### Calculated maximum gap near the Fermi level, change in volume per atom and distance to the site's neighbours for point defects in crystals that contain tellurium

The table below lists the maximum gap near the Fermi level, change in volume per atom and distance to the site's neighbours of 13 point defects in crystals that contain tellurium. All values were calculated with PBEsol in VASP.

```
crystal,crystal structure,defect,max. gap near the Fermi level (eV),change in volume (%),mean distance to neighbours (Å)
PbTe,rock salt,"Ag-doped, cell of 32 atoms",0.5,-2.244,3.07
MgZnTe2,P-4m2,"In-doped, cell of 32 atoms",1.2,2.442,2.93
Zn3Te2Se,P3m1,16.7% Ga,0.2,3.070,2.76
Mg3Te2S,P3m1,"Cl-doped, cell of 24 atoms",1.4,-1.524,2.67
Zn2CdTeS2,P3m1,"Sb-doped, cell of 36 atoms",0.2,1.300,2.62
Cd5Te4S,R3m,"Li-doped, cell of 30 atoms",0.3,-1.845,2.61
MgCd4Te2Se3,Cm,"Ga-doped, cell of 30 atoms",0.5,-0.282,2.60
ZnCdTe2,P3m1,"Se-doped, cell of 36 atoms",0.7,-1.062,2.60
ZnCd2Te2Se,P3m1,"S-doped, cell of 24 atoms",0.3,-1.032,2.57
Zn4TeSeS2,Pmm2,"25% Cl, −3% biaxial strain in the (010) plane",0.4,4.200,2.57
MgZn2Cd3Te6,P3m1,"As-doped, cell of 36 atoms",0.8,-1.539,2.54
Cd2TeSe,R3m,"P-doped, cell of 28 atoms",0.3,-1.258,2.49
KPTeH2O3,Cm,"As-doped, cell of 32 atoms",1.9,1.238,1.75
```

Among these crystals, the change in volume per atom is largest for Zn4TeSeS2 with 25% Cl, where it reaches 4.200 %. It is smallest for Ag-doped PbTe, at -2.244 %. The change in volume per atom and the maximum gap near the Fermi level show no clear connection in these results. It helps to compare groups. Among the 7 crystals that contain zinc, the change in volume per atom averages 1.054 %, whereas the remaining crystals average -0.986 %.